Listed below are 12 crystals that contain strontium with their bulk modulus, maximum zone-centre phonon frequency without LO shift and volume per atom. All values were calculated with PBEsol, using the unnamed plane-wave code.

| crystal | structure | bulk modulus (GPa) | max. phonon at Γ, no LO shift (cm⁻¹) | volume per atom (Å³) |
|---|---|---|---|---|
| Sr2HfTiO6 | P4/mmm | 177.53 | 782.9 | 12.807 |
| Sr2TiNbO6 | I4/m | 178.80 | 782.3 | 12.329 |
| Sr2HfTiO6 | Amm2 | 146.62 | 778.0 | 12.992 |
| BaSrHf2O6 | Amm2 | 156.54 | 775.3 | 14.103 |
| SrTi2PbO6 | Pmm2 | 122.35 | 717.6 | 12.119 |
| SrCd2O3 | Immm | 104.60 | 552.7 | 14.713 |
| Sr6GeSN2 | P4/mmm | 48.09 | 425.5 | 25.829 |
| Ba2SrF6 | P-3m1 | 64.49 | 319.1 | 18.151 |
| SrAgAs | P4_2/mmc | 40.08 | 306.9 | 30.770 |
| SrYbMg4Sb4 | P2/m | 42.38 | 262.9 | 28.348 |
| Sr2ZnAsP | Cmc2_1 | 49.82 | 259.9 | 25.346 |
| SrCaSbI | Pmmm | 30.99 | 166.3 | 34.423 |

The smallest volume per atom is that of SrTi2PbO6, 12.119 Å³. The largest is that of SrCaSbI, 34.423 Å³. On the whole, the volume per atom is smaller where the bulk modulus is higher.

Sr2HfTiO6 (P4/mmm) goes against this. Its bulk modulus is higher than that of SrTi2PbO6 (177.53 GPa against 122.35 GPa), yet its volume per atom is larger (12.807 Å³ against 12.119 Å³). Taking the 6 crystals that contain oxygen, the volume per atom averages 13.177 Å³, against 27.145 Å³ for the remainder.